This section collects change in volume per atom, distance to the site's neighbours, maximum atomic spin moment and gap between filled and empty levels for 6 point defects in crystals that contain tellurium. All values are my own PBEsol results from the unnamed code.

| crystal | crystal structure | defect | change in volume (%) | mean distance to neighbours (Å) | max. spin moment of an atom (μB) | gap between filled and empty levels (eV) |
|---|---|---|---|---|---|---|
| GeTe2O6 | P2_1/c | P-doped, cell of 36 atoms | 3.089 | 2.3873 | 0.38 | 0.878 |
| KInTe2 | I4/mcm | Ti-doped, cell of 32 atoms | -0.415 | 2.6785 | 0.69 | 0.000 |
| MgTe | wurtzite | Ge-doped, cell of 36 atoms | -0.484 | 2.7162 | 0.65 | 0.000 |
| ZnTe | zinc blende | Nb-doped, cell of 32 atoms | 1.400 | 2.7285 | 1.74 | 0.000 |
| CdTe | P3_121 | V-doped, cell of 24 atoms | -4.857 | 2.8122 | 2.55 | 0.058 |
| PbTe | rock salt | Mn-doped, cell of 32 atoms | -1.881 | 2.9725 | 4.41 | 0.575 |

There is no evident tendency linking maximum atomic spin moment and gap between filled and empty levels among these entries.